Using VASP with PBE, we computed ionisation energy and band gap for 10 films with (001) faces. The values follow.

```
crystal        crystal structure                    film  ionisation energy (eV)  band gap (eV)
SiGeO4(001)               P2_1/c                   7.0 Å                   7.214           2.90
SrMoO4(001)               I4_1/a                  12.2 Å                   7.174           3.63
LiAlO2(001)             P4_12_12                   7.9 Å                   6.282           3.73
HfCdO3(001)                 C2/m                  21.2 Å                   6.152           2.50
KF(001)                rock salt                   5.4 Å                   5.910           5.01
KSeClO3(001)                   –  7 Å, Se at the surface                   5.707           1.09
Si5Te2O8(001)                  –  9 Å, Te at the surface                   5.623           1.55
Hf2S3O(001)                 P2_1                  19.7 Å                   5.158           1.38
Ge(001)                 P4_32_12         8.9 Å, H-capped                   5.130           1.30
Hf3W2O10(001)                  –   8 Å, W at the surface                   3.904           0.35
```

Values of ionisation energy run from 3.904 eV (Hf3W2O10(001)) up to 7.214 eV (SiGeO4(001)). Broadly, a crystal with a higher ionisation energy also has a larger band gap. Compared with KF(001), SiGeO4(001) has a higher ionisation energy (7.214 eV, 5.910 eV) and still a smaller band gap (2.90 eV, 5.01 eV). The 3 crystals that contain hafnium have a mean ionisation energy of 5.071 eV, the others one of 6.149 eV.